# Calculated work function and maximum atomic spin moment of films that contain cobalt

Below are the work function and maximum atomic spin moment of 10 films that contain cobalt. All values come from LDA calculations run in SIESTA. We took structures that had already been relaxed with PBEsol.

```
crystal,crystal structure,film,work function (eV),max. spin moment of an atom (μB)
TiCo2Sn(110),Heusler,4.2 Å,4.049,0.0
MnFeCo2(110),P4mm,3.4 Å,4.663,3.5
CoNiSi2(110),Pmm2,8.6 Å,5.035,0.0
Co4Pd2Ir(100),–,"10 Å, Ir at the surface",5.080,1.8
CoRu(11-20),R-3m,7.7 Å,4.495,1.3
FeCoNi2(110),Pmmm,4.0 Å,5.110,2.7
Co3B(100),Pnma,7.6 Å,4.880,1.6
Co2B(101),I4/mcm,7.9 Å,4.804,1.1
Co2Sb(100),P4/nmm,9.3 Å,4.563,1.5
MnCo2O3(001),–,"12 Å, Mn at the surface",3.842,4.1
```

Comparing the maximum atomic spin moment with the work function across the table shows no clear pattern.